For 12 crystals of 5 elements, the effective hole mass, band gap and effective electron mass were computed with r2SCAN using GPAW, and the results are given in the table. The calculations start from structures previously relaxed with PBEsol.

| crystal | structure | hole mass (mₑ) | band gap (eV) | electron mass (mₑ) |
|---|---|---|---|---|
| Al2GaIn2As3P2 | Pm | 0.23 | 1.3 | 0.1 |
| AlGa2InAs2P2 | Pm | 0.21 | 0.9 | 0.1 |
| Al4GaIn5As6P4 | Pm | 0.22 | 1.1 | 0.1 |
| AlGaIn2B2As6 | Cm | 0.14 | 0.4 | 0.3 |
| Zn2Cu4SiGeS8 | C2 | 0.64 | 1.2 | 0.3 |
| Y2Al3GaIn2O12 | R3 | 1.75 | 3.9 | 0.4 |
| AlGa7SbAs5P2 | Pm | 0.18 | 0.7 | 0.1 |
| Y2AlGa3In2O12 | R3 | 1.94 | 3.3 | 0.3 |
| Sr3Ga3SiGe2H3 | R3 | 0.43 | 0.7 | 0.3 |
| AlGa7Sb2As5P | Pm | 0.13 | 0.5 | 0.1 |
| Al2Ga2InAs3P2 | Pm | 0.25 | 1.3 | 0.1 |
| BaZrSnPbO6 | Pmm2 | 0.72 | 3.7 | 0.5 |

A larger effective hole mass tends to go with a larger band gap, although the relation is not strict. The tendency does not hold for Sr3Ga3SiGe2H3 and Al4GaIn5As6P4: Sr3Ga3SiGe2H3 has the larger effective hole mass of the two, 0.43 mₑ against 0.22 mₑ, but its band gap, 0.7 eV, is smaller than that of Al4GaIn5As6P4, 1.1 eV.

The 3 crystals that contain oxygen have a mean band gap of 3.6 eV, compared with 0.9 eV for the rest. Of the crystals listed, Y2Al3GaIn2O12 has the largest band gap, at 3.9 eV, and AlGaIn2B2As6 has the smallest, at 0.4 eV.